## Computed formation energy, mean nearest-neighbour distance and density for a set of crystals that contain tin

We calculate the formation energy, mean nearest-neighbour distance and density of 9 crystals that contain tin with SCAN, using VASP, and collect the results in the table below. Unlike the other columns, the mean atomic mass comes from the chemical formula, not from a calculation.

| crystal | formation energy (eV/atom) | mean atomic mass (u) | mean nearest-neighbour distance (Å) | density (g/cm³) |
|---|---|---|---|---|
| SnPb2SeS2 (I4/mmm) | -0.5396 | 112.70 | 2.95 | 7.067 |
| Au3Sn (Fm-3m) | 0.0076 | 177.41 | 2.90 | 15.695 |
| MgAgAuSn (F-43m) | -0.2445 | 111.96 | 2.90 | 9.929 |
| AgAu2Sn (F-43m) | 0.0081 | 155.13 | 2.90 | 13.784 |
| AuPdSn8 (C222) | -0.1300 | 125.31 | 2.80 | 8.512 |
| Co2AgSn (F-43m) | 0.3420 | 86.11 | 2.69 | 9.498 |
| MgSnO3 (cubic perovskite) | -1.6845 | 38.20 | 2.15 | 5.038 |
| GeSnO4 (Pmmm) | -1.8129 | 42.56 | 1.95 | 6.553 |
| Sn2SO5 (C2/m) | -1.4949 | 43.68 | 1.76 | 5.027 |

In general, a higher density goes with a higher formation energy in this table. Au3Sn does not fit this tendency: its density is higher than that of Co2AgSn (15.695 g/cm³ against 9.498 g/cm³), yet its formation energy is lower, 0.0076 eV/atom against 0.3420 eV/atom. Of all entries, Co2AgSn shows the highest formation energy (0.3420 eV/atom) and GeSnO4 the lowest (-1.8129 eV/atom).